For 15 crystals that contain germanium, the table reports the minimum direct gaps as calculated with GFN1-xTB in tblite. Before these calculations, a relaxation with PBEsol fixed the crystal structures. The formula of each crystal fixes its mean atomic mass, so this column is not a calculated result.

```
crystal    structure  minimum direct gap (eV)  mean atomic mass (u)
Si5Ge6Sn          Cm                    0.482                    58
SiGe              Cm                    0.360                    50
Si12Ge3Sn         Cm                    0.396                    42
Si7Ge3           R3m                    1.022                    41
Si3Ge            R3m                    0.987                    39
Si4Ge            R3m                    1.007                    37
Si4Ge           R-3m                    1.037                    37
Si7Ge            R3m                    0.986                    34
Si9Ge            R3m                    1.074                    33
Si13Ge            Cm                    0.656                    31
Si13Ge           R3m                    1.058                    31
Si15Ge          P3m1                    0.801                    31
Si4GeC5         P3m1                    3.235                    25
Si6GeC7          R3m                    2.992                    23
Si5GeN8           Pm                    5.149                    23
```

The mean atomic mass and the minimum direct gap mostly run in opposite directions: a higher mean atomic mass usually comes with a smaller minimum direct gap. Compared with Si13Ge (Cm), Si7Ge3 has a higher mean atomic mass (41 u against 31 u) and still a minimum direct gap that is larger (1.022 eV against 0.656 eV). A further exception involves Si4Ge (R-3m) and Si15Ge: Si4Ge (R-3m) has the higher mean atomic mass (37 u against 31 u), yet its minimum direct gap of 1.037 eV is larger than the 0.801 eV of Si15Ge.